**Substitution energy, distance to the site's neighbours and maximum atomic spin moment calculated for point defects in crystals that contain platinum**

Calculated values of the substitution energy, distance to the site's neighbours and maximum atomic spin moment for 9 point defects in crystals that contain platinum are summarized below. The calculations used r2SCAN as implemented in the unnamed plane-wave code.

| crystal | crystal structure | defect | substitution energy (eV) | mean distance to neighbours (Å) | max. spin moment of an atom (μB) |
|---|---|---|---|---|---|
| Mg2Pt | I4/mcm | Mn-doped, cell of 24 atoms | 0.5 | 2.6761 | 4.3 |
| FePt3 | P4/mmm | Mn-doped, cell of 32 atoms | -0.9 | 2.7664 | 4.2 |
| MnPt3 | Cu3Au type | Al-doped, cell of 32 atoms | -0.8 | 2.7520 | 4.1 |
| FeNiPt2 | P4/mmm | Mn-doped, cell of 32 atoms | -0.8 | 2.7178 | 4.0 |
| FeNi4Pd2Pt | P4mm | Ir-doped, cell of 32 atoms | 0.6 | 2.6218 | 3.3 |
| Al2Pt | antifluorite | Fe-doped, cell of 48 atoms | 3.2 | 2.5065 | 2.1 |
| Ti2VPt | Heusler | Zn-doped, cell of 32 atoms | 1.9 | 2.6639 | 1.9 |
| CuPt7 | Fm-3m | Ni-doped, cell of 32 atoms | -0.1 | 2.7541 | 1.2 |
| Ca2PtO4 | Pbam | N-doped, cell of 28 atoms | 3.4 | 1.9989 | 0.5 |

Crystals with a higher substitution energy tend to have a smaller maximum atomic spin moment, although the trend is not strict. An example that departs from the trend is Mn-doped Mg2Pt. Its substitution energy of 0.5 eV lies above the -0.8 eV of Mn-doped FeNiPt2, yet its maximum atomic spin moment is larger: 4.3 μB against 4.0 μB. Among these crystals, Mn-doped Mg2Pt has the largest maximum atomic spin moment, 4.3 μB, and N-doped Ca2PtO4 the smallest, 0.5 μB.

Only neutral defects are considered, and the pure elements serve as the source and sink for the exchanged atoms.